## Table of volume per atom and bulk modulus for crystals that contain gold

Calculations with PBEsol in VASP 6.6.1 give the volume per atom and bulk modulus of the 8 crystals that contain gold listed below. No calculation enters the mean atomic mass, which is fixed by the formula of each crystal.

\begin{tabular}{lrrr}
\hline
crystal & mean atomic mass (u) & volume per atom (Å³) & bulk modulus (GPa) \\
\hline
CsAu3S2 (P-3m1) & 131.3 & 28.53 & 11.96 \\
K4AgAuP2 (C2/m) & 65.4 & 27.23 & 25.55 \\
InAuBi (P4/nmm) & 173.6 & 25.82 & 72.99 \\
InAuSn (P4/nmm) & 143.5 & 24.02 & 72.55 \\
Sr2Au2AsP (P-6m2) & 112.5 & 23.32 & 68.16 \\
In2CuAu (P-3m1) & 122.5 & 20.04 & 87.78 \\
MgAu2 (I4/mmm) & 139.4 & 17.17 & 114.61 \\
BeAu (P2\_13) & 103.0 & 12.63 & 166.87 \\
\hline
\end{tabular}

The largest volume per atom belongs to CsAu3S2 (28.53 Å³), the smallest volume per atom to BeAu (12.63 Å³). The bulk modulus and the volume per atom tend to move in opposite directions: a higher bulk modulus usually comes with a smaller volume per atom. The tendency does not hold for InAuBi and Sr2Au2AsP. The bulk modulus of InAuBi is higher (72.99 GPa against 68.16 GPa), but its volume per atom is larger (25.82 Å³ against 23.32 Å³).